Calculated defect formation energy and outward shift of the neighbours of point defects in crystals that contain sulfur

For 19 point defects in crystals that contain sulfur, we calculated the defect formation energy and outward shift of the neighbours with r2SCAN, using the unnamed code, and the results are collected in the table below.

```
crystal     crystal structure                                                                       defect  defect formation energy (eV)  mean outward shift of neighbours (Å)
Hf2SeS3                     –                             S vacancy (site 1 of 3), sheet, cell of 35 atoms                         4.161                                 0.398
Zr2HfTaS8                   –                             S vacancy (site 2 of 4), sheet, cell of 23 atoms                         3.333                                 0.375
MnS                      R-3m                                                 Mn vacancy, cell of 27 atoms                         2.783                                 0.124
Li2S             antifluorite                                                 Li vacancy, cell of 47 atoms                         1.398                                 0.120
Zn4TeSe2S               I-42m                                           Se-on-S antisite, cell of 32 atoms                         0.283                                 0.087
Pb3SeS2                  C2/m                   Se-on-Pb antisite (next to 5 S and 1 Se), cell of 36 atoms                         2.904                                 0.080
NiS                 NiAs type                                           S-on-Ni antisite, cell of 36 atoms                         4.163                                 0.073
ScZrAgS4                 Imma                                                 Zr vacancy, cell of 27 atoms                         9.555                                 0.061
ZnCuS2                   P3m1  Zn-on-Cu antisite, +2% biaxial strain in the (0001) plane, cell of 36 atoms                        -1.429                                 0.060
Ga2SeS2                I4_1md                                                  S vacancy, cell of 39 atoms                         2.579                                 0.058
Cu3PS4                 Pmn2_1                                   Cu vacancy (site 2 of 2), cell of 31 atoms                         0.508                                -0.022
MgZnCd2S4                P3m1                          S vacancy (next to 1 Mg and 3 Zn), cell of 31 atoms                         4.275                                -0.040
ZnCu2GeS4               I-42m                                                 Cu vacancy, cell of 31 atoms                         0.751                                -0.063
Li2In2SeS3                 C2                                                 Se vacancy, cell of 47 atoms                         2.306                                -0.103
Y4Te4SeS                 Imm2                            Se-on-Te antisite (5-fold site), cell of 30 atoms                        -0.495                                -0.107
Zn2CdTe2S                  Cm                         Te vacancy (next to 1 Cd and 3 Zn), cell of 35 atoms                         3.082                                -0.158
Ga2Ag2Te3S                 C2                             S-on-Te antisite (site 1 of 2), cell of 32 atoms                        -0.342                                -0.228
ZnCd3Te2S2               Cmm2                                   Cd vacancy (site 1 of 2), cell of 31 atoms                         2.672                                -0.307
BaTiAg2S4                I222                                                 Ti vacancy, cell of 31 atoms                         7.172                                -0.440
```

The defect formation energy ranges from -1.429 eV for the Zn-on-Cu antisite in ZnCuS2 up to 9.555 eV for the Zr vacancy in ScZrAgS4. The data give no clear sign that the defect formation energy depends on the outward shift of the neighbours in this set. The Zr vacancy in ScZrAgS4 and the Zn-on-Cu antisite in ZnCuS2 have nearly the same outward shift of the neighbours (0.061 Å and 0.060 Å), but their defect formation energy differs clearly, at 9.555 eV and -1.429 eV. Averaged over the 3 crystals that contain silver, the defect formation energy is 5.462 eV, compared with 2.080 eV for the remaining ones.

Each defect is taken as neutral, and its energy refers to exchange of atoms with the pure elements.